I ran PET-OMAD-S calculations in UPET 0.3.1 for 8 crystals of space group I-42d, and the table gives the bulk modulus, elastic constant C33 and c-axis lattice thermal conductivity at 300 K that came out of them.

| crystal | bulk modulus (GPa) | C33 (GPa) | c-axis lattice thermal conductivity at 300 K (W/(m K)) |
|---|---|---|---|
| SiSe2 | 21 | 42.2 | 3.90 |
| ZnBeS2 | 84 | 120.5 | 20.30 |
| GaAgTe2 | 46 | 57.9 | 2.00 |
| GeO2 | 26 | 45.6 | 11.32 |
| In2AsP | 59 | 83.5 | 31.56 |
| GaAlP2 | 81 | 119.9 | 36.95 |
| SiS2 | 24 | 46.0 | 10.41 |
| SiO2 | 22 | 77.9 | 9.76 |

On the whole, the bulk modulus is higher where the elastic constant C33 is higher, though not in every case. SiO2 and GeO2 go against this: with 77.9 GPa against 45.6 GPa, SiO2 has the higher elastic constant C33, while its bulk modulus (22 GPa) is lower than that of GeO2 (26 GPa).

The series SiO2 22 GPa, SiS2 24 GPa, SiSe2 21 GPa differs in a single element, taken from successive rows of one group, yet the bulk modulus does not move steadily one way. Averaged over the 3 crystals that contain silicon, the bulk modulus is 22 GPa, compared with 59 GPa for the remaining crystals.